# Computed formation energy and mean nearest-neighbour distance across crystals that contain niobium

For 11 crystals that contain niobium, I calculated formation energy and mean nearest-neighbour distance with PBE in VASP, and the table collects them. The column for mean atomic mass doesn't depend on the calculations at all, only on the formula.

| crystal | formation energy (eV/atom) | mean nearest-neighbour distance (Å) | mean atomic mass (u) |
|---|---|---|---|
| Ta2NbVN4 (Amm2) | -1.14 | 2.178 | 70 |
| TaNb3P4 (Pmm2) | -1.01 | 2.539 | 73 |
| TaNb3N4 (Pm) | -0.80 | 2.052 | 64 |
| Hf2Nb2MoC5 (R-3m) | -0.64 | 2.250 | 70 |
| Ta2NbVC2 (P3m1) | -0.56 | 2.149 | 88 |
| Nb4Pd3P8 (P-4m2) | -0.53 | 2.513 | 63 |
| NbMo5N6 (P-3m1) | -0.52 | 2.185 | 55 |
| NbMoSi2Ge2 (F222) | -0.28 | 2.579 | 65 |
| NbMoAs4 (C2/m) | -0.18 | 2.773 | 81 |
| NbSn2 (Fddd) | -0.13 | 2.905 | 110 |
| ZrNb5 (P2/m) | 0.04 | 2.838 | 93 |

Of all entries, NbSn2 shows the largest mean nearest-neighbour distance, 2.905 Å, and TaNb3N4 the smallest, 2.052 Å. Crystals with a larger mean nearest-neighbour distance mostly have a higher formation energy as well, though not in every case. Compare TaNb3P4 with Ta2NbVC2: TaNb3P4 has the larger mean nearest-neighbour distance, 2.539 Å against 2.149 Å, while its formation energy of -1.01 eV/atom is lower than the -0.56 eV/atom of Ta2NbVC2. One more exception concerns Ta2NbVN4 and TaNb3N4. The mean nearest-neighbour distance is 2.178 Å for Ta2NbVN4 and 2.052 Å for TaNb3N4, so the mean nearest-neighbour distance of Ta2NbVN4 is larger. Even so, Ta2NbVN4 ends up with a formation energy of -1.14 eV/atom, which is lower than the -0.80 eV/atom of TaNb3N4. The mean nearest-neighbour distance of TaNb3P4 (2.539 Å) is close to that of Nb4Pd3P8 (2.513 Å). Their formation energy, however, is -1.01 eV/atom and -0.53 eV/atom respectively.